Calculated gap between filled and empty levels, distance to the site's neighbours, maximum atomic spin moment and change in volume per atom for tin-doped crystals

For this part of the report we calculated the gap between filled and empty levels, distance to the site's neighbours, maximum atomic spin moment and change in volume per atom of 10 tin-doped crystals using HSE06 in the unnamed code, and the results are collected in the table.

| crystal | crystal structure | defect | gap between filled and empty levels (eV) | mean distance to neighbours (Å) | max. spin moment of an atom (μB) | change in volume (%) |
|---|---|---|---|---|---|---|
| SrCaSb | I4/mmm | Sn-doped, cell of 30 atoms | 0.000 | 3.399 | 0.03 | 0.08 |
| SrAgBiSe3 | P2_1/m | Sn-doped, cell of 24 atoms | 0.284 | 2.893 | 0.20 | −0.73 |
| BaLaAlS4 | P2_1/m | Sn-doped, cell of 28 atoms | 0.682 | 2.481 | 0.18 | 2.70 |
| Y2O3 | C2/m | Sn-doped, cell of 30 atoms | 1.214 | 2.457 | 0.17 | 0.60 |
| Al2O3 | Pbcn | Sn-doped, cell of 40 atoms | 1.083 | 2.160 | 0.23 | 3.52 |
| CaAl2O4 | P2_1/m | Sn-doped, cell of 28 atoms | 1.145 | 2.156 | 0.17 | 5.61 |
| NbAlO4 | C2/m | Sn-doped, cell of 36 atoms | 1.399 | 2.034 | 0.43 | 3.31 |
| CaV2O6 | C2/m | Sn-doped, cell of 27 atoms | 2.704 | 1.994 | 0.87 | 3.16 |
| LaVO4 | P2_1/c | Sn-doped, cell of 24 atoms | 2.487 | 1.972 | 0.80 | 2.98 |
| Na3InP2O8 | C2/m | Sn-doped, cell of 56 atoms | 2.346 | 1.927 | 0.80 | 3.19 |

When we compare the gap between filled and empty levels with the distance to the site's neighbours, we see that a larger gap between filled and empty levels usually comes with a smaller distance to the site's neighbours. Sn-doped CaV2O6 and Sn-doped Na3InP2O8 depart from this pattern. The gap between filled and empty levels is larger for Sn-doped CaV2O6 (2.704 eV) than for Sn-doped Na3InP2O8 (2.346 eV), yet the distance to the site's neighbours of Sn-doped CaV2O6, at 1.994 Å, is larger than the 1.927 Å found for Sn-doped Na3InP2O8.